**Results for tellurium vacancies in crystals that contain tellurium: maximum shift of a host atom and outward shift of the neighbours**

The following table lists 12 tellurium vacancies in crystals that contain tellurium together with their maximum shift of a host atom and outward shift of the neighbours, values that were obtained from Stillinger-Weber calculations carried out in LAMMPS.

```
crystal     crystal structure                                                defect  max. shift of a host atom (Å)  mean outward shift of neighbours (Å)
CdHgTeS                  P3m1                          Te vacancy, cell of 35 atoms                            2.8                                -0.811
Cd2HgTe2Se               P3m1  Te vacancy (next to 3 Cd and 1 Hg), cell of 23 atoms                            2.8                                -0.780
ZnHg2Te3                   Cm            Te vacancy (site 4 of 6), cell of 23 atoms                            2.6                                -0.583
HgCdTe2                    Cm            Te vacancy (site 5 of 6), cell of 35 atoms                            2.2                                -0.541
Zn2TeS                    R3m                          Te vacancy, cell of 27 atoms                            0.2                                -0.120
Cd3TeSeS                 P3m1                          Te vacancy, cell of 23 atoms                            0.2                                -0.101
Zn5CdTe3S3               P3m1           Te vacancy (next to 4 Zn), cell of 35 atoms                            0.1                                -0.098
Zn2TeSe                  P3m1                          Te vacancy, cell of 35 atoms                            0.1                                -0.088
ZnCdTe2                   R3m  Te vacancy (next to 3 Cd and 1 Zn), cell of 27 atoms                            0.1                                -0.085
ZnCd4Te4Se                R3m            Te vacancy (site 3 of 4), cell of 29 atoms                            0.1                                -0.062
Cd5HgTe3S3                 Pm            Te vacancy (site 2 of 3), cell of 23 atoms                            0.1                                -0.055
CdTe              zinc blende                          Te vacancy, cell of 31 atoms                            0.0                                 0.000
```

The largest outward shift of the neighbours in the table is found for the Te vacancy in CdTe, namely 0.000 Å, and the smallest for the Te vacancy in CdHgTeS, namely -0.811 Å. Looking across the table, the outward shift of the neighbours is mostly smaller where the maximum shift of a host atom is larger, even if this does not hold for every pair of crystals. The 5 crystals that contain mercury have a mean outward shift of the neighbours of -0.554 Å, while the remaining ones have a mean of -0.079 Å.